### Computed density and lattice parameter a across crystals with the zinc-blende structure

This page gives calculated density and lattice parameter a for 11 crystals with the zinc-blende structure. The calculations were done in VASP 6.6.1 at the PBE level. Unlike the other columns, the mean atomic mass needs no calculation beyond the formula.

| crystal | density (g/cm³) | a (Å) | mean atomic mass (u) |
|---|---|---|---|
| IrS | 10.1 | 5.280 | 112.14 |
| VSi | 3.1 | 5.531 | 39.51 |
| VGe | 4.6 | 5.615 | 61.79 |
| NiSb | 6.4 | 5.708 | 90.23 |
| MgRe | 6.5 | 5.987 | 105.26 |
| AgCl | 4.3 | 6.052 | 71.66 |
| NaCl | 1.6 | 6.249 | 29.22 |
| TaTl | 10.2 | 6.306 | 192.66 |
| WPb | 10.3 | 6.318 | 195.52 |
| BaS | 3.2 | 7.064 | 84.70 |
| NaI | 2.7 | 7.164 | 74.95 |

Sorting by mean atomic mass does not bring the lattice parameter a into any recognisable order.

With PBE, expect volumes a little above the measured ones and densities a little below.